Calculated maximum atomic spin moment and density of states near the Fermi level of crystals that contain manganese

Listed here are 6 crystals that contain manganese with their maximum atomic spin moment and density of states near the Fermi level. The values were calculated with BEEF-vdW, using VASP. Structural relaxation had been carried out earlier with PBEsol.

| crystal | max. spin moment of an atom (μB) | DOS within 0.2 eV of the Fermi level (states/eV per atom) |
|---|---|---|
| MnAu5 (Cmmm) | 4.049 | 0.375 |
| MnAlPt (P6_3/mmc) | 3.275 | 0.577 |
| MnRu3Ge4 (R3) | 2.576 | 0.705 |
| MnNi5 (Cmmm) | 3.196 | 1.009 |
| MnAlCo2 (Heusler) | 2.643 | 0.511 |
| Mn8Cr (I4/mmm) | 1.153 | 1.731 |

As a rule, though not without exceptions, the crystals whose maximum atomic spin moment is larger have the lower density of states near the Fermi level. Compared with MnAlCo2, MnAlPt has the larger maximum atomic spin moment (3.275 μB against 2.643 μB) and yet the higher density of states near the Fermi level (0.577 states/eV per atom against 0.511 states/eV per atom). The maximum atomic spin moment is largest for MnAu5 and smallest for Mn8Cr, the two values being 4.049 μB and 1.153 μB.